The mean nearest-neighbour distance, Young's modulus and transverse speed of sound given here for 10 crystals that contain magnesium came from MACE-MPA-0 calculations run in MACE.

| crystal | structure | mean nearest-neighbour distance (Å) | Young's modulus (GPa) | transverse speed of sound (km/s) |
|---|---|---|---|---|
| MgZn5Se6 | P3m1 | 2.4981 | 62.9 | 2.26 |
| MgHfAl2O6 | P-3m1 | 1.9091 | 166.0 | 3.36 |
| Mg2SeS | P3m1 | 2.5045 | 45.3 | 2.53 |
| MgSc2Al2CdO8 | Pm | 1.9576 | 146.8 | 3.62 |
| MgCd2Co3O6 | P3m1 | 2.0210 | 71.1 | 2.19 |
| MgFeS2O8 | Amm2 | 1.5767 | 92.6 | 3.42 |
| Mg4HfSiO8 | F-43m | 1.8890 | 178.6 | 3.81 |
| Mg3Si2GeN6 | P31m | 1.8135 | 120.7 | 3.62 |
| Mg2Ge2As3P | C2 | 2.4465 | 55.8 | 2.34 |
| Mg2In2HgBi | Pm | 3.1027 | 16.1 | 0.87 |

A higher Young's modulus tended to go with a smaller mean nearest-neighbour distance in this table. MgHfAl2O6 and MgFeS2O8 did not fit this. The Young's modulus of MgHfAl2O6 was higher (166.0 GPa against 92.6 GPa), but its mean nearest-neighbour distance, 1.9091 Å, was larger than the 1.5767 Å of MgFeS2O8. The mean nearest-neighbour distance was largest for Mg2In2HgBi and smallest for MgFeS2O8, with values of 3.1027 Å and 1.5767 Å.